## Computed mean nearest-neighbour distance, density and lattice parameter c for crystals of space group P4_2/mmc that contain palladium

The following table gives the mean nearest-neighbour distance, density and lattice parameter c for 7 crystals of space group P4_2/mmc that contain palladium. Every entry is the result of a PBEsol calculation performed with VASP.

| crystal | mean nearest-neighbour distance (Å) | density (g/cm³) | c (Å) |
|---|---|---|---|
| TlAuPd2 | 2.80 | 15.1 | 6.0501 |
| InAuPd2 | 2.76 | 13.3 | 5.9885 |
| MgAuPd2 | 2.71 | 11.6 | 6.0373 |
| GaAuPd2 | 2.64 | 13.2 | 5.7117 |
| PdSe | 2.43 | 7.2 | 6.3854 |
| PdS | 2.31 | 6.3 | 6.0889 |
| PdO | 2.02 | 8.3 | 5.3408 |

There is a tendency, though not a strict one, for the density to increase with the mean nearest-neighbour distance. I note an exception in MgAuPd2 and GaAuPd2. Although MgAuPd2 has a larger mean nearest-neighbour distance (2.71 Å) than GaAuPd2 (2.64 Å), its density of 11.6 g/cm³ is lower than the 13.2 g/cm³ found for GaAuPd2. Going down the group in the series PdO 2.02 Å, PdS 2.31 Å, PdSe 2.43 Å, I find that the mean nearest-neighbour distance increases at every step.